## Results for crystals of space group Amm2: minimum direct gap, mean nearest-neighbour distance, effective hole mass and formation energy

The following table gives calculated values for 8 crystals of space group Amm2: the minimum direct gap, mean nearest-neighbour distance, effective hole mass and formation energy, obtained with PBEsol in VASP 6.6.1.

| crystal | minimum direct gap (eV) | mean nearest-neighbour distance (Å) | hole mass (mₑ) | formation energy (eV/atom) |
|---|---|---|---|---|
| CsNbO3 | 4.17 | 2.0648 | 2.281 | -2.4821 |
| Cd2SeSO8 | 2.45 | 1.6847 | 1.579 | -1.1889 |
| Mg3CdO4 | 1.71 | 1.9895 | 1.244 | -2.2386 |
| VPb2AsO6 | 1.41 | 1.8712 | 0.557 | -1.6466 |
| YSc2Al3N6 | 0.92 | 2.0547 | 0.471 | -1.4644 |
| SrHf2PbS6 | 0.93 | 2.5711 | 0.406 | -1.4542 |
| Ga8As5P3 | 0.88 | 2.3918 | 0.136 | -0.3427 |
| Al3GaSb2As2 | 0.39 | 2.5301 | 0.128 | -0.2233 |

With 2.5711 Å, the mean nearest-neighbour distance of SrHf2PbS6 is the largest in the table. The mean nearest-neighbour distance of Cd2SeSO8, 1.6847 Å, is the smallest. On the whole, the effective hole mass and the mean nearest-neighbour distance move in opposite directions: where the effective hole mass is larger, the mean nearest-neighbour distance is mostly smaller. Compare CsNbO3 with VPb2AsO6: the effective hole mass is larger for CsNbO3 (2.281 mₑ) than for VPb2AsO6 (0.557 mₑ), while the mean nearest-neighbour distance of CsNbO3 (2.0648 Å) is larger than that of VPb2AsO6 (1.8712 Å). This is an exception to the tendency.